Calculated elastic constant C12, formation energy, elastic constant C11 and longitudinal speed of sound for crystals of two elements

Calculations with MACE-MPA-0+D3(BJ) in MACE gave elastic constant C12, formation energy, elastic constant C11 and longitudinal speed of sound for 12 crystals of two elements, as tabulated below.

```
crystal            C12 (GPa)  formation energy (eV/atom)  C11 (GPa)  longitudinal speed of sound (km/s)
NbP (I4_1md)          199.51                     −1.0735      443.2                                7.86
ZrO2 (P4_2/nmc)       230.18                     −3.5577      328.4                                6.63
InN (wurtzite)         97.36                     −0.0490      196.4                                5.28
SrO (rock salt)        43.66                     −2.9977      188.3                                5.87
InP (wurtzite)         59.97                     −0.1740      109.0                                4.75
SiO2 (P3_121)           9.84                     −3.0034       82.3                                6.00
CdS (wurtzite)         53.87                     −0.6845       71.0                                3.87
InSb (wurtzite)        38.84                     −0.0444       68.6                                3.46
CdTe2 (Pa-3)           31.26                     −0.2109       63.5                                3.01
CdS (zinc blende)      53.62                     −0.6808       63.1                                3.92
B2S3 (P3_121)          16.73                     −0.3634       59.3                                5.03
NaN3 (R-3m)            13.74                     −0.2677       46.8                                5.58
```

The table shows a tendency for formation energy to be lower where longitudinal speed of sound is higher. An exception: InN has a longitudinal speed of sound of 5.28 km/s against 3.87 km/s for CdS (wurtzite), so the higher value, but a formation energy of −0.0490 eV/atom against −0.6845 eV/atom, which is higher. The same deviation appears for NbP and SiO2. With 7.86 km/s against 6.00 km/s, the longitudinal speed of sound of NbP is higher. Its formation energy, −1.0735 eV/atom, is nevertheless higher than that of SiO2, −3.0034 eV/atom. Values of formation energy range from −3.5577 eV/atom for ZrO2 to −0.0444 eV/atom for InSb.